Calculated mean nearest-neighbour distance and density of crystals that contain vanadium

VASP calculations with r2SCAN supplied the mean nearest-neighbour distance and density of the 8 crystals that contain vanadium tabulated below. The mean atomic mass is not a calculated result. It follows from the chemical formula.

```
crystal    structure  mean atomic mass (u)  mean nearest-neighbour distance (Å)  density (g/cm³)
V3AlC2      P6_3/mmc                 33.97                               2.1317             5.18
V3B2          P4/mbm                 34.89                               2.0829             5.91
HfTi4VN6        P3m1                 42.08                               2.1246             7.18
HfV4N5          Immm                 45.23                               2.0465             8.00
Hf2NbVO8         I-4                 52.40                               1.9545             8.18
TaNbV4N6        Amm2                 46.81                               2.0874             8.38
HfVIr2O8        C222                 61.82                               1.9459             8.40
Ta2Nb3VC6       C2/m                 63.64                               2.1843             9.70
```

A higher mean atomic mass goes, on the whole, with a higher density. Against the trend, Hf2NbVO8 combines a higher mean atomic mass than TaNbV4N6 (52.40 u versus 46.81 u) with a lower density (8.18 g/cm³ versus 8.38 g/cm³). Ta2Nb3VC6 shows the highest density in the table (9.70 g/cm³), while V3AlC2 shows the lowest (5.18 g/cm³). A mean density of 8.75 g/cm³ holds for the 3 crystals that contain niobium. For the remaining crystals it is 6.93 g/cm³.